The band gaps in this table belong to 13 crystals of space group R-3 and result from calculations with LDA in GPAW. The structures come from an earlier relaxation with PBE, not with the method used here. Unlike the other columns, the mean atomic mass comes from the chemical formula, not from a calculation. These calculations do not tell us whether all of these crystals can be made. Some of them exist only on paper.

| crystal | band gap (eV) | mean atomic mass (u) |
|---|---|---|
| Li2IrOsO6 | 0.00 | 49.23 |
| V2Te3 | 0.00 | 96.94 |
| Li8NbO6 | 0.00 | 16.29 |
| Li8TaO6 | 0.00 | 22.16 |
| La2ZnNiS6 | 0.00 | 59.43 |
| LiBiO3 | 1.10 | 52.78 |
| Ba2BiSbO6 | 1.70 | 70.14 |
| BaTiB2O6 | 2.30 | 30.28 |
| Ba2TaBiO6 | 2.49 | 76.06 |
| TaHO3 | 2.73 | 45.99 |
| TiZnO3 | 2.99 | 32.25 |
| MgGeO3 | 3.45 | 28.99 |
| Ba2LaSbO6 | 3.72 | 63.13 |

The mean band gap is 0.28 eV for the 4 crystals that contain lithium and 2.15 eV for the rest. Knowing the mean atomic mass of a crystal here tells you little about its band gap.